What follows is a table of 15 crystals of three elements together with their bulk modulus, density and elastic constant C44, each value calculated with PET-OMat-S in UPET 0.3.1.

\begin{tabular}{lrrrr}
\hline
crystal & structure & bulk modulus (GPa) & density (g/cm³) & C44 (GPa) \\
\hline
CoNi9Pt2 & P4/mmm & 203 & 11.58 & 121.4 \\
TiMo3C4 & P3m1 & 197 & 6.60 & 88.8 \\
Mg2ReB6 & P6/mmm & 184 & 6.02 & 84.4 \\
Co3RuSi8 & Pm-3m & 173 & 5.12 & 83.9 \\
FeCo2Sn & Heusler & 155 & 9.05 & 78.5 \\
TiTaCo6 & P-6m2 & 207 & 10.28 & 77.9 \\
Ta6AlNi & Pm-3 & 174 & 14.30 & 58.2 \\
ThAl8Cu4 & I4/mmm & 101 & 5.71 & 51.5 \\
Al6CoRh & P-6m2 & 128 & 4.51 & 46.9 \\
Ni3SeS & R32 & 115 & 6.69 & 41.2 \\
SrAl2Ag & P4/mmm & 47 & 4.64 & 39.5 \\
Al5CoNi & R3m & 107 & 4.25 & 29.1 \\
Si3Ge4Pb & P3m1 & 57 & 4.95 & 28.3 \\
ZnCdSe2 & R3m & 48 & 5.22 & 17.8 \\
YAuSe2 & P3m1 & 29 & 6.58 & 12.3 \\
\hline
\end{tabular}

The two properties tend to move together: where the elastic constant C44 is higher, the bulk modulus is usually higher too. The comparison between Mg2ReB6 and TiTaCo6 departs from this pattern, since Mg2ReB6 has the higher elastic constant C44, 84.4 GPa against 77.9 GPa, while its bulk modulus is lower, 184 GPa against 207 GPa.